For 10 point defects in crystals that contain silicon, the change in volume per atom, substitution energy and distance to the site's neighbours listed here come from calculations with MACE-MPA-0, carried out in MACE 0.3.16.

| crystal | crystal structure | defect | change in volume (%) | substitution energy (eV) | mean distance to neighbours (Å) |
|---|---|---|---|---|---|
| In2Si2O7 | Fd-3m | Pb-doped, cell of 44 atoms | 1.71 | 2.5 | 2.24 |
| PtSi | Pnma | Fe-doped, cell of 32 atoms | -1.08 | 0.5 | 2.59 |
| SiGeSn2O8 | C2/m | Bi-doped, cell of 36 atoms | 2.26 | 2.9 | 2.20 |
| Ni4Pd3SiGe4 | I4mm | In-doped, cell of 24 atoms | 3.17 | 1.2 | 2.74 |
| MoSi2 | I4/mmm | Cr-doped, cell of 27 atoms | -0.97 | 0.6 | 2.59 |
| Si3SnO8 | Pmmm | Ag-doped, cell of 36 atoms | 3.64 | 9.9 | 2.05 |
| Pd2SiGe | Pmc2_1 | Al-doped, cell of 32 atoms | 0.34 | -0.6 | 2.66 |
| Y2SiGeO7 | Cm | N-doped, cell of 33 atoms | 0.67 | 4.8 | 1.75 |
| MgAl2InSi2 | Pmn2_1 | Sn-doped, cell of 24 atoms | 3.48 | 0.1 | 2.99 |
| Ti2MoSi2 | P4/mbm | Cr-doped, cell of 30 atoms | -0.08 | 0.7 | 2.52 |

The highest substitution energy in the table belongs to Ag-doped Si3SnO8, at 9.9 eV, while Al-doped Pd2SiGe sits at the other end with -0.6 eV. In most cases, the crystals with the larger distance to the site's neighbours turn out to be the ones with the lower substitution energy. In-doped Ni4Pd3SiGe4 and Fe-doped PtSi go against the tendency: In-doped Ni4Pd3SiGe4 has the larger distance to the site's neighbours of the two (2.74 Å against 2.59 Å), while its substitution energy is higher (1.2 eV against 0.5 eV). A mean substitution energy of 5.0 eV for the 4 crystals that contain oxygen stands against 0.4 eV for all the others.

The defects considered here are neutral, and their energies refer to atoms exchanged with the pure elements.